**Calculated maximum gap near the Fermi level, change in volume per atom, distance to the site's neighbours and substitution energy for point defects in crystals that contain scandium**

The maximum gap near the Fermi level, change in volume per atom, distance to the site's neighbours and substitution energy shown here were calculated for 10 point defects in crystals that contain scandium with VASP at the PBEsol level.

| crystal | crystal structure | defect | max. gap near the Fermi level (eV) | change in volume (%) | mean distance to neighbours (Å) | substitution energy (eV) |
|---|---|---|---|---|---|---|
| ScGaIn2O6 | R3 | Si-doped, cell of 40 atoms | 2.2 | -0.383 | 1.8433 | -0.889 |
| Sc3InN4 | Pmmm | Ga-doped, cell of 32 atoms | 0.6 | -1.593 | 2.2073 | -0.526 |
| YSc2InN4 | I4/mmm | S-doped, cell of 32 atoms | 0.4 | 2.871 | 2.4907 | 0.624 |
| YScGaN3 | P3m1 | Sn-doped, cell of 24 atoms | 0.7 | 1.663 | 2.2256 | 0.829 |
| ScAlN2 | C2/m | S-doped, cell of 48 atoms | 0.7 | 2.344 | 2.3545 | 2.228 |
| Sc4AlN5 | I4/m | Sn-doped, cell of 30 atoms | 0.5 | 0.265 | 2.2145 | 4.855 |
| ScTaO4 | I-4m2 | N-doped, cell of 30 atoms | 1.5 | 0.529 | 2.1117 | 5.159 |
| Sc2AlN3 | P-3m1 | Cd-doped, cell of 24 atoms | 0.6 | 3.845 | 2.2705 | 5.308 |
| Sc3Al2N5 | C2/m | Sr-doped, cell of 30 atoms | 0.5 | 3.839 | 2.3809 | 5.710 |
| Sc2Si2O7 | Fd-3m | Sn-doped, cell of 44 atoms | 2.1 | 1.307 | 2.0962 | 6.989 |

The maximum gap near the Fermi level ranges from 0.4 eV for S-doped YSc2InN4 to 2.2 eV for Si-doped ScGaIn2O6. A larger distance to the site's neighbours tends to come with a smaller maximum gap near the Fermi level. S-doped ScAlN2 and Sn-doped Sc4AlN5 go against this. S-doped ScAlN2 has the larger distance to the site's neighbours (2.3545 Å against 2.2145 Å), yet its maximum gap near the Fermi level, 0.7 eV, is larger than that of Sn-doped Sc4AlN5, 0.5 eV. Crystals that contain oxygen, 3 in number, average 1.9 eV in maximum gap near the Fermi level, compared with 0.6 eV for the rest. The defects are neutral, and their energies are for atoms exchanged with the pure elements.